### Density of states near the Fermi level, work function and net spin moment per atom of films with (010) faces

SIESTA 5.4.2 calculations with revPBE give the density of states near the Fermi level, work function and net spin moment per atom of the 6 films with (010) faces listed here. Structures were relaxed beforehand with PBE.

\begin{tabular}{lrrrrr}
\hline
crystal & crystal structure & film & DOS within 0.2 eV of the Fermi level (states/eV per atom) & work function (eV) & net moment per atom (μB) \\
\hline
TiRuO4(010) & Cmmm & 10.0 Å & 0.50 & 5.545 & 0.2 \\
Fe3Sb4As2(010) & – & 10 Å, As at the surface & 0.75 & 4.637 & 0.5 \\
FeSb2(010) & – & 10 Å, Sb at the surface & 0.76 & 4.496 & 0.5 \\
FeCo(010) & Cmme & 4.0 Å & 0.91 & 4.482 & 2.3 \\
Fe3Sb4P2(010) & – & 10 Å, P at the surface & 0.62 & 4.455 & 0.2 \\
Fe3Sn2Sb4(010) & – & 10 Å, Sn at the surface & 0.85 & 3.836 & 0.6 \\
\hline
\end{tabular}

Where the density of states near the Fermi level is higher, the net spin moment per atom is usually larger too.